## Crystals that contain silicon, calculated mean nearest-neighbour distance, minimum direct gap and formation energy

The mean nearest-neighbour distance, minimum direct gap and formation energy shown here for 6 crystals that contain silicon are calculated values. VASP was used, with optPBE-vdW as the method.

```
crystal	mean nearest-neighbour distance (Å)	minimum direct gap (eV)	formation energy (eV/atom)
SiGe3 (P-4m2)	2.455	0.3	0.0189
Zn2SiSnAs4 (I-4)	2.469	0.2	-0.1757
ZnCuAgSiSe4 (I-4)	2.421	0.2	-0.3566
MgCuAgSiSe4 (I-4)	2.429	0.6	-0.5179
BaSiO3 (cubic perovskite)	2.074	1.3	-2.7067
SrSiO3 (cubic perovskite)	2.004	3.2	-2.9315
```

Formation energy and minimum direct gap tend to run in opposite directions: where the formation energy is higher, the minimum direct gap is mostly smaller. This does not hold for every pair. SiGe3 has a higher formation energy than ZnCuAgSiSe4 (0.0189 eV/atom against −0.3566 eV/atom), but a larger minimum direct gap (0.3 eV against 0.2 eV).